## Sheets that contain sulfur: band gap, ionisation energy and electron affinity

We calculated the band gap, ionisation energy and electron affinity of 20 sheets that contain sulfur. The method was PBE0@PBE, and the program was GPAW. The geometries used here come from an earlier relaxation with r2SCAN+D3(BJ).

```
crystal             form  band gap (eV)  ionisation energy (eV)  electron affinity (eV)
Pd3P2S8         2 layers          3.572                     7.7                    4.15
ZrSn3S8     single layer          2.499                     7.6                    5.12
GeSn3S8     single layer          2.733                     7.6                    4.84
Zr2PtSnS8       2 layers          2.603                     7.4                    4.78
HfS2            3 layers          2.787                     7.3                    4.46
Zr2Hf3SeS9  single layer          2.721                     7.1                    4.39
SnSeS       single layer          2.413                     7.0                    4.63
Hf2SeS3         2 layers          2.448                     6.9                    4.44
Sn2Se3S         2 layers          2.163                     6.9                    4.71
HfS3            2 layers          2.733                     6.8                    4.09
InS             4 layers          2.424                     6.7                    4.24
HfSeS       single layer          2.346                     6.7                    4.32
GaS             4 layers          3.188                     6.5                    3.36
Zr2Se3S         2 layers          2.068                     6.5                    4.47
Hf3Se5S     single layer          2.231                     6.5                    4.24
Hf2Se3S         2 layers          2.057                     6.5                    4.40
WMoS4       single layer          2.981                     6.4                    3.44
W3MoS8      single layer          3.069                     6.4                    3.32
Bi2Sb2Te5S      2 layers          1.324                     5.4                    4.10
WSeS            4 layers          2.087                     5.1                    2.97
```

Of all crystals listed, Pd3P2S8 has the highest ionisation energy (7.7 eV). WSeS has the lowest ionisation energy (5.1 eV). Sorting by ionisation energy roughly sorts the crystals by electron affinity as well. Where the ionisation energy is higher, the electron affinity is usually larger. Compare Pd3P2S8 with Zr2Se3S. The ionisation energy is 7.7 eV for Pd3P2S8 and 6.5 eV for Zr2Se3S. The electron affinity, however, is 4.15 eV for Pd3P2S8 and 4.47 eV for Zr2Se3S, so that of Pd3P2S8 is smaller. HfS3 and Hf2Se3S likewise depart from the tendency. Of the two, HfS3 has the higher ionisation energy (6.8 eV against 6.5 eV). Its electron affinity (4.09 eV) is still smaller than that of Hf2Se3S (4.40 eV). Compare Zr2Se3S and W3MoS8. Their ionisation energies are 6.5 eV and 6.4 eV, nearly equal. Their electron affinities are 4.47 eV and 3.32 eV, clearly different. Averaged over the 3 crystals that contain tungsten, the ionisation energy is 6.0 eV. Averaged over the rest, it is 6.9 eV.